### Calculated lattice parameter c and mean nearest-neighbour distance of crystals of the NiAs type

For 9 crystals of the NiAs type I have computed the lattice parameter c and mean nearest-neighbour distance with RPBE, using VASP. The results are collected in the table below.

| crystal | c (Å) | mean nearest-neighbour distance (Å) |
|---|---|---|
| ZrGe | 6.878 | 2.810 |
| HfN | 5.470 | 2.284 |
| TaN | 5.948 | 2.254 |
| NbN | 5.639 | 2.239 |
| MoN | 5.714 | 2.189 |
| GaN | 5.139 | 2.172 |
| TiN | 5.161 | 2.142 |
| SiC | 4.767 | 2.047 |
| CrN | 5.165 | 2.032 |

The mean nearest-neighbour distance ranges from 2.032 Å for CrN to 2.810 Å for ZrGe. There is a tendency, though not a strict one, for the mean nearest-neighbour distance to increase with the lattice parameter c. Consider MoN and HfN. The lattice parameter c is 5.714 Å for MoN and 5.470 Å for HfN, so MoN has the larger lattice parameter c. Its mean nearest-neighbour distance, however, is smaller: 2.189 Å, as against 2.284 Å.